Calculated change in volume per atom, distance to the site's neighbours and density of states near the Fermi level for point defects in crystals that contain magnesium

This table lists the change in volume per atom, distance to the site's neighbours and density of states near the Fermi level of 9 point defects in crystals that contain magnesium, as calculated with LDA in VASP 6.6.1.

| crystal | crystal structure | defect | change in volume (%) | mean distance to neighbours (Å) | DOS within 0.4 eV of the Fermi level (states/eV per atom) |
|---|---|---|---|---|---|
| Mg3Zr3Tl2 | Amm2 | 16.7% Nb | −1.7 | 3.0827 | 0.7 |
| MgTiB4 | P6/mmm | 25% C | −4.4 | 1.6773 | 0.2 |
| MgB2 | P6/mmm | Al-doped, cell of 24 atoms | 7.1 | 2.0349 | 0.2 |
| Mg2PtSi | P6_3/mmc | Fe-doped, cell of 32 atoms | −1.0 | 2.2760 | 0.2 |
| BaMg14Ga | Amm2 | Li-doped, cell of 32 atoms | −0.5 | 3.1529 | 0.5 |
| MgAl2InSi2 | Pmn2_1 | Ge-doped, cell of 24 atoms | 0.6 | 2.7989 | 0.3 |
| MgAl2Ir | Heusler | Cu-doped, cell of 32 atoms | −1.0 | 2.5409 | 0.3 |
| Mg5Al3 | C2 | 5% Cd | −0.3 | 3.0041 | 0.4 |
| MgAg2 | Immm | Cu-doped, cell of 27 atoms | −1.7 | 2.8062 | 0.3 |

Change in volume per atom shows no clear dependence on distance to the site's neighbours here. The largest change in volume per atom in the table belongs to Al-doped MgB2 (7.1 %), the smallest to MgTiB4 with 25% C (−4.4 %).